## Maximum atomic spin moment, band gap on the k-point mesh, formation energy and volume per atom computed for crystals of space group Ima2

For 12 crystals of space group Ima2, maximum atomic spin moment, band gap on the k-point mesh, formation energy and volume per atom were calculated with PBE+U using VASP and are tabulated below. Zero stands for any gap under 0.1 eV.

| crystal | max. spin moment of an atom (μB) | gap on the k-point mesh (eV) | formation energy (eV/atom) | volume per atom (Å³) |
|---|---|---|---|---|
| Sr2CrBiO5 | 2.99 | 0.4 | -2.34 | 17.54 |
| Gd2Co2IrGe5 | 6.90 | 0.0 | -0.61 | 17.34 |
| VZnTl2F7 | 1.90 | 2.3 | -2.65 | 16.45 |
| Ba2MnCoO5 | 3.85 | 0.5 | -2.34 | 14.83 |
| Na2ScMnF7 | 4.67 | 3.6 | -3.46 | 14.72 |
| Sr2CrGaO5 | 2.90 | 2.1 | -2.75 | 13.79 |
| Ca2VInO5 | 1.86 | 0.4 | -2.72 | 13.59 |
| Na2ZnCoF7 | 3.26 | 1.3 | -2.64 | 13.09 |
| MnCrCd2O5 | 4.15 | 0.0 | -1.64 | 12.85 |
| Ca2CrGaO5 | 2.88 | 2.3 | -2.81 | 12.54 |
| Ca2MnNiO5 | 3.14 | 0.0 | -2.36 | 12.19 |
| NbVMn2O7 | 4.64 | 0.9 | -2.41 | 12.07 |

In most cases a crystal with a higher formation energy has a smaller band gap on the k-point mesh. Compared with Ca2VInO5, NbVMn2O7 has the higher formation energy (-2.41 eV/atom against -2.72 eV/atom), yet its band gap on the k-point mesh of 0.9 eV is larger than the 0.4 eV of Ca2VInO5. Calculations of this kind cannot tell whether each crystal can be made, and some of them exist only on paper.